Results for crystals that contain oxygen: volume per atom and bulk modulus

Listed below are 7 crystals that contain oxygen together with their volume per atom and bulk modulus, as obtained from calculations with SevenNet-l3i5 in SevenNet 0.13.0.

```
crystal                    volume per atom (Å³)  bulk modulus (GPa)
ScAlO3 (cubic perovskite)                 9.707                 219
ZrTiCo2O6 (R3)                           11.267                 154
Mg3AlInO6 (R3m)                          11.820                 132
YGa3Cu4O8 (C2/m)                         12.380                 139
Zn2Cd5O7 (C2/m)                          12.717                 132
LaLuAl2O6 (P2_1/c)                       12.963                 116
ZnCdCuO3 (P3m1)                          13.638                 113
```

The highest bulk modulus in the table belongs to ScAlO3 (219 GPa), whereas the lowest bulk modulus is found for ZnCdCuO3 (113 GPa). As a rule, though not without exceptions, a higher bulk modulus is accompanied by a smaller volume per atom. The trend does not hold for all pairs. The bulk modulus of YGa3Cu4O8 is higher than that of Mg3AlInO6 (139 GPa against 132 GPa), but its volume per atom is larger (12.380 Å³ against 11.820 Å³).